Calculation record: density, maximum zone-centre phonon frequency without LO shift and formation energy of crystals of space group Pmma

Listed below are 14 crystals of space group Pmma with their density, maximum zone-centre phonon frequency without LO shift and formation energy, calculated in MACE at the MACE-MPA-0 level. The column of mean atomic mass is derived from the formula alone.

\begin{tabular}{lrrrr}
\hline
crystal & density (g/cm³) & max. phonon at Γ, no LO shift (cm⁻¹) & mean atomic mass (u) & formation energy (eV/atom) \\
\hline
CoPt & 15.655 & 210.89 & 127.01 & -0.078 \\
InAu3O2 & 10.693 & 479.95 & 122.95 & -0.198 \\
AgAu3Sn4 & 10.187 & 162.41 & 146.70 & -0.131 \\
HfNi2Si & 9.905 & 559.97 & 80.99 & -0.566 \\
Co3PdSiGe & 8.632 & 394.60 & 63.99 & -0.245 \\
Pb2SO & 8.609 & 277.93 & 115.61 & -0.671 \\
NbMoN2 & 8.571 & 571.59 & 54.22 & -0.661 \\
InAg2Sb & 7.707 & 165.25 & 113.08 & 0.021 \\
LuZrNO2 & 7.334 & 930.25 & 62.44 & -2.367 \\
InAg3O2 & 6.758 & 455.58 & 78.40 & -0.280 \\
InCu3O2 & 6.025 & 575.75 & 56.24 & -0.489 \\
MgZnSnO4 & 5.369 & 681.88 & 38.91 & -2.031 \\
CsCaIBr2 & 3.669 & 182.86 & 91.94 & -2.016 \\
KCaIBr2 & 2.984 & 191.23 & 73.18 & -1.926 \\
\hline
\end{tabular}

- Crystals with a higher mean atomic mass tend to have a lower maximum zone-centre phonon frequency without LO shift.
- The tendency does not hold for InAu3O2 compared with KCaIBr2. Although the mean atomic mass of InAu3O2 is higher, at 122.95 u against 73.18 u, its maximum zone-centre phonon frequency without LO shift of 479.95 cm⁻¹ is higher than the 191.23 cm⁻¹ of KCaIBr2.
- Likewise, CoPt has a higher mean atomic mass than InAg2Sb (127.01 u against 113.08 u) and still shows a higher maximum zone-centre phonon frequency without LO shift (210.89 cm⁻¹ against 165.25 cm⁻¹).
- In InCu3O2 575.75 cm⁻¹, InAg3O2 455.58 cm⁻¹, InAu3O2 479.95 cm⁻¹, only one element changes, down its group, and the maximum zone-centre phonon frequency without LO shift changes direction along the way.
- The 6 crystals that contain oxygen have a mean maximum zone-centre phonon frequency without LO shift of 566.89 cm⁻¹, the others a mean of 304.85 cm⁻¹.